Minimum direct gap and effective hole mass of crystals of three elements

Listed below are the minimum direct gap and effective hole mass of 16 crystals of three elements. The values were calculated with SIESTA at the PBE level. Prior to these calculations, all structures were relaxed with LDA. The mean atomic mass column is determined by the formula of each crystal, not by the calculations.

| crystal | minimum direct gap (eV) | hole mass (mₑ) | mean atomic mass (u) |
|---|---|---|---|
| Mg7ZnO8 (Cmmm) | 4.4 | 1.8 | 22.72 |
| TiSiC2 (P3m1) | 1.1 | 1.0 | 24.99 |
| Si2GeN4 (P2_1/m) | 4.1 | 1.1 | 26.40 |
| Y2Si3O9 (P6_3/mcm) | 5.1 | 3.4 | 29.00 |
| MgZnO2 (P3m1) | 1.8 | 1.0 | 30.42 |
| HfSi5N8 (Pm) | 3.1 | 1.1 | 30.78 |
| Si5PbN8 (Pm) | 2.0 | 1.9 | 32.83 |
| K3NaS2 (Fd-3m) | 1.9 | 2.8 | 34.07 |
| La2Si3O9 (P6_3/m) | 4.6 | 2.6 | 36.15 |
| YNbO4 (P-4m2) | 2.1 | 1.4 | 40.97 |
| Ta3NbO10 (Pm) | 2.8 | 4.8 | 56.84 |
| W2Pb3O9 (R-3c) | 3.0 | 0.8 | 80.95 |
| ZnPbS2 (R3m) | 1.5 | 0.6 | 84.17 |
| PbSnS2 (R3m) | 1.6 | 0.6 | 97.51 |
| NaAu3S2 (Fd-3m) | 0.4 | 0.6 | 113.00 |
| HgPbS2 (R3m) | 1.3 | 0.7 | 117.98 |

A broad positive correlation between minimum direct gap and effective hole mass is observed, with a larger minimum direct gap mostly going together with a larger effective hole mass. This tendency is not followed by Si2GeN4 and K3NaS2. Although the minimum direct gap of Si2GeN4 is larger (4.1 eV against 1.9 eV), its effective hole mass of 1.1 mₑ is smaller than the 2.8 mₑ of K3NaS2.

The trend is also broken by Mg7ZnO8 and Ta3NbO10, since the minimum direct gap of Mg7ZnO8 (4.4 eV) is larger than that of Ta3NbO10 (2.8 eV), while the effective hole mass of Mg7ZnO8 (1.8 mₑ) is smaller than that of Ta3NbO10 (4.8 mₑ). A mean minimum direct gap of 1.3 eV is found for the 5 crystals that contain sulfur, and of 3.1 eV for the others. The largest minimum direct gap is found for Y2Si3O9 (5.1 eV), the smallest for NaAu3S2 (0.4 eV).